**Calculated mean nearest-neighbour distance and surface energy of films that contain silicon**

For 13 films that contain silicon, the mean nearest-neighbour distance and surface energy were calculated with SevenNet at the SevenNet-0 level. The results are given in the table.

```
crystal	crystal structure	film	mean nearest-neighbour distance (Å)	surface energy (J/m²)
HfCoNiSi2(100)	I-4m2	7.4 Å	2.3639	1.91
ZrReSi(10-10)	P-62m	12.0 Å	2.5797	2.50
NiPdSi2(010)	Pmn2_1	10.7 Å	2.3801	1.14
NiRuSiGe(001)	P2_1/m	6.5 Å	2.3627	1.02
TaAlSiC(11-20)	R3m	9.1 Å	2.1973	1.79
WMoSi4(110)	Imma	3.9 Å	2.4681	1.88
SiGeO4(110)	I4_1md	4.3 Å	1.7506	0.75
Co2SiGe(001)	P2_1	9.0 Å	2.3053	1.40
PdPtSiGe(010)	P2_1/m	5.4 Å	2.4071	0.86
MgSiO3(100)	C2/m	18.8 Å	1.7167	0.14
CoAgSi4(11-20)	R-3m	3.8 Å	2.2700	0.79
Si2GeC(100)	Pmn2_1	8.1 Å	2.0125	0.72
Co2NiSi6(11-20)	P-3m1	7.5 Å	2.2893	1.02
```

Where the surface energy is higher, the mean nearest-neighbour distance is mostly larger too. A departure from this tendency is seen for TaAlSiC(11-20) and PdPtSiGe(010). Although the surface energy of TaAlSiC(11-20) (1.79 J/m²) is higher than that of PdPtSiGe(010) (0.86 J/m²), its mean nearest-neighbour distance is smaller, at 2.1973 Å against 2.4071 Å. The largest mean nearest-neighbour distance in the table is found for ZrReSi(10-10) (2.5797 Å), and the smallest for MgSiO3(100) (1.7167 Å).